Energy above the bulk, ionisation energy and mean nearest-neighbour distance across a set of sheets that contain fluorine

We calculated the energy above the bulk, ionisation energy and mean nearest-neighbour distance of 6 sheets that contain fluorine with r2SCAN+D3(BJ), using VASP 6.6.1. The results are shown in the table below.

\begin{tabular}{lrrrr}
\hline
crystal & form & energy above the bulk (J/m²) & ionisation energy (eV) & mean nearest-neighbour distance (Å) \\
\hline
VF4 & 2 layers & 0.24 & 8.30 & 1.81 \\
BaSnF4 & single layer & 0.29 & 5.92 & 2.32 \\
PbF4 & 2 layers & 0.39 & 11.21 & 2.04 \\
SnF4 & 2 layers & 0.49 & 11.33 & 1.95 \\
SrSbSe2F & single layer & 0.51 & 4.89 & 2.58 \\
SrBiS2F & 2 layers & 0.58 & 5.28 & 2.55 \\
\hline
\end{tabular}

As a rule, crystals with a higher energy above the bulk also have a larger mean nearest-neighbour distance, though the rule does not hold in every case. One exception is given by SnF4 and BaSnF4, with values of energy above the bulk of 0.49 J/m² and 0.29 J/m² and values of mean nearest-neighbour distance of 1.95 Å and 2.32 Å. Here the crystal with the higher energy above the bulk, SnF4, has the smaller mean nearest-neighbour distance. Among these crystals, the energy above the bulk is highest for SrBiS2F, where it reaches 0.58 J/m². It is lowest for VF4, at 0.24 J/m².